# Computed density, minimum optical phonon frequency and lattice parameter a for crystals of space group P4/nmm that contain fluorine

Calculations with SevenNet at the SevenNet-l3i5 level yielded the density, minimum optical phonon frequency and lattice parameter a reported below for 11 crystals of space group P4/nmm that contain fluorine. Unlike the other columns, the mean atomic mass was obtained from the formula rather than from the calculations.

| crystal | density (g/cm³) | min. optical phonon at Γ (cm⁻¹) | a (Å) | mean atomic mass (u) |
|---|---|---|---|---|
| BaClF | 4.361 | 72.99 | 4.4512 | 63.9 |
| SrClF | 3.846 | 100.61 | 4.1694 | 47.4 |
| PbClF | 6.856 | 33.09 | 4.1587 | 87.2 |
| SnClF | 4.673 | -104.00 | 4.0182 | 57.7 |
| ZnPbPF | 7.370 | 19.79 | 3.9497 | 80.6 |
| In2PF | 5.269 | 11.06 | 3.9326 | 69.9 |
| CaClF | 2.943 | 126.50 | 3.9019 | 31.5 |
| HgHF | 9.936 | -895.10 | 3.8967 | 73.5 |
| AgPbOF | 9.096 | -132.62 | 3.8236 | 87.5 |
| AuPbOF | 11.176 | -228.99 | 3.8083 | 109.8 |
| LiPbOF | 7.786 | -94.62 | 3.6343 | 62.3 |

In general, a higher minimum optical phonon frequency goes along with a lower density in this set. Not all pairs follow the trend. For ZnPbPF, the minimum optical phonon frequency is higher than for SnClF (19.79 cm⁻¹ against -104.00 cm⁻¹), while the density of ZnPbPF (7.370 g/cm³) is higher than that of SnClF (4.673 g/cm³). The highest minimum optical phonon frequency in the table is found for CaClF, at 126.50 cm⁻¹, and the lowest for HgHF, at -895.10 cm⁻¹. In the phonon frequencies listed in this table, negative values denote imaginary frequencies, which indicate that the structure is not stable in this form.